## Comparing density and Drude plasma energy among crystals that contain molybdenum

Using VASP with PBEsol, the density and Drude plasma energy were calculated for 8 crystals that contain molybdenum, and the results are gathered in the table. The mean atomic mass is included for reference. It follows from the formula and is not an outcome of the calculations.

| crystal | mean atomic mass (u) | density (g/cm³) | Drude plasma energy (eV) |
|---|---|---|---|
| W2Mo (Fmmm) | 154.54 | 16.4 | 7.7 |
| NbWMo (I4mm) | 124.23 | 12.8 | 7.2 |
| Pd2Mo (Immm) | 102.93 | 11.8 | 5.6 |
| RuMoN (P4/nmm) | 70.34 | 10.0 | 4.6 |
| TiMo2 (I4/mmm) | 79.92 | 8.7 | 6.4 |
| AlCo2Mo (Heusler) | 60.20 | 8.1 | 4.2 |
| TiMoSi (P3m1) | 57.30 | 6.1 | 3.8 |
| Al4CuMo (I4/mmm) | 44.57 | 4.3 | 4.3 |

Looking down the table, the crystals with a higher Drude plasma energy mostly show a higher mean atomic mass as well. Not every crystal follows this pattern. Compare TiMo2 and Pd2Mo, whose Drude plasma energy values are 6.4 eV and 5.6 eV, respectively. Although the Drude plasma energy of TiMo2 is higher, its mean atomic mass (79.92 u) is lower than that of Pd2Mo (102.93 u). The highest Drude plasma energy in the table belongs to W2Mo (7.7 eV), and the lowest to TiMoSi (3.8 eV).